### Crystals of two elements and their volume per atom, transverse speed of sound and Poisson's ratio

Below you'll find volume per atom, transverse speed of sound and Poisson's ratio for 8 crystals of two elements. These are calculated values. I used UPET 0.3.1 with PET-OMAD-S.

\begin{tabular}{lrrrr}
\hline
crystal & structure & volume per atom (Å³) & transverse speed of sound (km/s) & Poisson's ratio \\
\hline
ZrC & rock salt & 12.72 & 4.6 & 0.24 \\
TiC & rock salt & 9.89 & 5.6 & 0.26 \\
Al3Pt & Pm-3n & 15.07 & 2.7 & 0.31 \\
Li3Ag & Cu3Au type & 16.35 & 1.8 & 0.31 \\
Ge7Pb3 & R3m & 28.07 & 1.7 & 0.31 \\
ZnO & rock salt & 9.71 & 3.2 & 0.32 \\
W2C & P-31m & 12.35 & 2.8 & 0.32 \\
TiTa & Cmmm & 16.98 & 1.2 & 0.44 \\
\hline
\end{tabular}

TiTa has the lowest transverse speed of sound here, 1.2 km/s. At the other end is TiC, with 5.6 km/s. Crystals with a larger volume per atom mostly have a lower transverse speed of sound. It's a tendency, not a rule.

ZrC and ZnO go against this. ZrC has the larger volume per atom of the two (12.72 Å³ against 9.71 Å³), but its transverse speed of sound is higher: 4.6 km/s against 3.2 km/s. TiC and ZnO are close in volume per atom (9.89 Å³, 9.71 Å³) but not in transverse speed of sound (5.6 km/s, 3.2 km/s).